### Formation energy and band gap for a set of crystals of space group P2_1/m that contain oxygen

The entries in the table are the formation energy and band gap of 10 crystals of space group P2_1/m that contain oxygen, computed with PBE in VASP 6.6.1. No calculation enters the mean atomic mass. It follows from the formula of each crystal.

```
crystal    formation energy (eV/atom)  band gap (eV)  mean atomic mass (u)
Li4H3IO3                        -1.56           4.36                 18.70
Ni2TeO                          -0.22           0.00                 65.25
ZrTiO4                          -3.19           2.81                 33.85
MgZn2O3                         -1.77           1.68                 33.84
BeAl2O4                         -2.92           4.35                 18.14
Li4H3BrO3                       -1.61           4.56                 14.43
Fe2TeO                          -0.41           0.00                 63.82
Li4H3ClO3                       -1.64           4.69                 10.38
ReMoO6                          -1.77           0.00                 47.27
CsPH2O4                         -1.86           5.11                 28.74
```

There is a general tendency in the table for the mean atomic mass to be lower when the band gap is larger. CsPH2O4 and BeAl2O4 show that the rule can fail. The band gap is larger for CsPH2O4 (5.11 eV) than for BeAl2O4 (4.35 eV), whereas the mean atomic mass is higher for CsPH2O4 (28.74 u) than for BeAl2O4 (18.14 u).

Only one element differs between the members of the series Li4H3ClO3 4.69 eV, Li4H3BrO3 4.56 eV, Li4H3IO3 4.36 eV, moving down a group, and the band gap decreases throughout. If we separate the 4 crystals that contain hydrogen from the others, their mean band gap is 4.68 eV against 1.47 eV.